Crystals that contain bromine: calculated density of states near the Fermi level, degree of spin polarisation near the Fermi level and maximum atomic spin moment

Each of the 10 crystals that contain bromine in the table was calculated with rVV10 in the unnamed code, and the columns give the resulting density of states near the Fermi level, degree of spin polarisation near the Fermi level and maximum atomic spin moment.

| crystal | structure | DOS within 0.2 eV of the Fermi level (states/eV per atom) | degree of spin polarisation (%) | max. spin moment of an atom (μB) |
|---|---|---|---|---|
| ReSbBr | P-6m2 | 0.98 | 20.6 | 0.8 |
| VMoBr6 | P-31m | 0.56 | 72.6 | 1.7 |
| ScVBr6 | P-31m | 0.73 | 100.0 | 1.7 |
| TiCrBr2O2 | Pmm2 | 0.68 | 99.7 | 2.6 |
| RuPBr | P-6m2 | 0.67 | 20.5 | 2.8 |
| CrCuBr4 | P2/m | 0.47 | 87.3 | 2.9 |
| FeNi2Br5Cl | P3m1 | 0.43 | 100.0 | 3.5 |
| CdFeBr4 | C2/m | 0.56 | 100.0 | 3.5 |
| Mg2FeBr5Cl | P3m1 | 0.35 | 100.0 | 3.5 |
| Cd2FeBr5Cl | P3m1 | 0.40 | 100.0 | 3.5 |

Of all entries, ReSbBr has the highest density of states near the Fermi level, 0.98 states/eV per atom, and Mg2FeBr5Cl the lowest, 0.35 states/eV per atom. Crystals with a larger maximum atomic spin moment mostly have a lower density of states near the Fermi level, though not without exception.

The tendency does not hold for TiCrBr2O2 and VMoBr6. With 2.6 μB against 1.7 μB, TiCrBr2O2 leads in maximum atomic spin moment, while its density of states near the Fermi level of 0.68 states/eV per atom is higher than the 0.56 states/eV per atom of VMoBr6. A mean density of states near the Fermi level of 0.39 states/eV per atom holds for the 3 crystals that contain chlorine, and a mean of 0.66 states/eV per atom for all others.